The band gaps of 6 crystals of space group P2_1/c were calculated with PBEsol. The program was GPAW with local orbitals. The results are in the table. Before these calculations, the structures had been relaxed with PBE. Note the mean atomic mass column. It is taken from the formula, not from the calculations.

```json
[
  {"crystal": "BaBeS4", "mean atomic mass (u)": 45.76, "band gap (eV)": 0.746},
  {"crystal": "SrBeS4", "mean atomic mass (u)": 37.48, "band gap (eV)": 0.738},
  {"crystal": "TiO2", "mean atomic mass (u)": 26.62, "band gap (eV)": 2.199},
  {"crystal": "CaBeS4", "mean atomic mass (u)": 29.56, "band gap (eV)": 1.842},
  {"crystal": "CoP2", "mean atomic mass (u)": 40.29, "band gap (eV)": 0.478},
  {"crystal": "MgBeS4", "mean atomic mass (u)": 26.93, "band gap (eV)": 1.989}
]
```

There is a trend. A larger band gap tends to go with a lower mean atomic mass. Not every pair follows the trend. Take BaBeS4 and SrBeS4, with a band gap of 0.746 eV and 0.738 eV. The mean atomic mass values are 45.76 u and 37.48 u. So the mean atomic mass of BaBeS4 is higher, against the trend. Band gaps calculated with PBEsol are usually smaller than measured ones.